Gallium vacancies: defect formation energy, outward shift of the neighbours and maximum shift of a host atom

Here we look at 6 gallium vacancies. For each one, the defect formation energy, outward shift of the neighbours and maximum shift of a host atom were calculated with r2SCAN, using GPAW 26.7.0.

```
crystal     crystal structure                               defect  defect formation energy (eV)  mean outward shift of neighbours (Å)  max. shift of a host atom (Å)
Al3GaSbAs3                R3m         Ga vacancy, cell of 31 atoms                           3.5                                -0.214                           0.60
Al2GaBAs4                  Pm         Ga vacancy, cell of 31 atoms                           3.4                                -0.195                           0.35
GaRu                CsCl type         Ga vacancy, cell of 31 atoms                           2.6                                 0.000                           0.05
Ga2Te5                   I4/m         Ga vacancy, cell of 27 atoms                           2.2                                 0.070                           0.23
GaSe                        –  Ga vacancy, sheet, cell of 35 atoms                           1.9                                -0.609                           1.19
AlGaCu           half-Heusler         Ga vacancy, cell of 23 atoms                           1.9                                 0.020                           0.02
```

- Of the crystals in the table, the Ga vacancy in Ga2Te5 has the largest outward shift of the neighbours, at 0.070 Å, and the Ga vacancy in GaSe has the smallest, at -0.609 Å.
- The maximum shift of a host atom and the outward shift of the neighbours tend to move in opposite directions in this table, although not without exception.
- Compared with the Ga vacancy in GaRu, the Ga vacancy in Ga2Te5 has the larger maximum shift of a host atom (0.23 Å against 0.05 Å), yet its outward shift of the neighbours of 0.070 Å is larger than the 0.000 Å of the Ga vacancy in GaRu.

The defect energies are for neutral defects, with atoms exchanged with the pure elements.